**Calculated surface energy and ionisation energy for films with (100) faces**

This table lists the surface energy and ionisation energy of 18 films with (100) faces, as calculated with PBE in VASP.

| crystal | crystal structure | film | surface energy (J/m²) | ionisation energy (eV) |
|---|---|---|---|---|
| SiO2(100) | P4_12_12 | 10.2 Å | 1.9 | 7.061 |
| ScNbSi2(100) | Pmn2_1 | 3.7 Å | 1.8 | 4.093 |
| GaIn2N3(100) | I-4m2 | 5.2 Å | 1.4 | 5.142 |
| HfSnO4(100) | P-42_1m | 4.8 Å | 1.1 | 7.782 |
| Y2ScInN4(100) | I4/mmm | 7.2 Å | 0.9 | 3.440 |
| Mg5ZnO6(100) | C2/m | 6.4 Å | 0.9 | 5.080 |
| PdP2(100) | C2/c | 5.9 Å | 0.8 | 4.970 |
| GeO2(100) | rutile | 4.5 Å | 0.7 | 8.578 |
| MgF2(100) | rutile | 11.7 Å | 0.7 | 9.509 |
| Al2O3(100) | C2/m | 11.6 Å | 0.6 | 6.927 |
| KMgSb(100) | P4/nmm | 14.5 Å | 0.4 | 3.617 |
| K4NaCl5(100) | C2/m | 12.8 Å | 0.3 | 4.822 |
| KLi2PS4(100) | I-42m | 16.3 Å | 0.2 | 5.811 |
| Sn2SeS(100) | Pmn2_1 | 4.1 Å | 0.2 | 4.902 |
| In2SeS(100) | Pmn2_1 | 4.1 Å | 0.2 | 5.604 |
| Na3AsSe4(100) | P-42_1c | 7.4 Å | 0.2 | 5.749 |
| TiBrCl(100) | P4/nmm | 9.2 Å | 0.1 | 3.638 |
| CO2(100) | P4_12_12 | 6.1 Å | -0.7 | 9.389 |

No clear relation between surface energy and ionisation energy can be seen in this table. The highest surface energy in the table belongs to SiO2(100) (1.9 J/m²), the lowest to CO2(100) (-0.7 J/m²).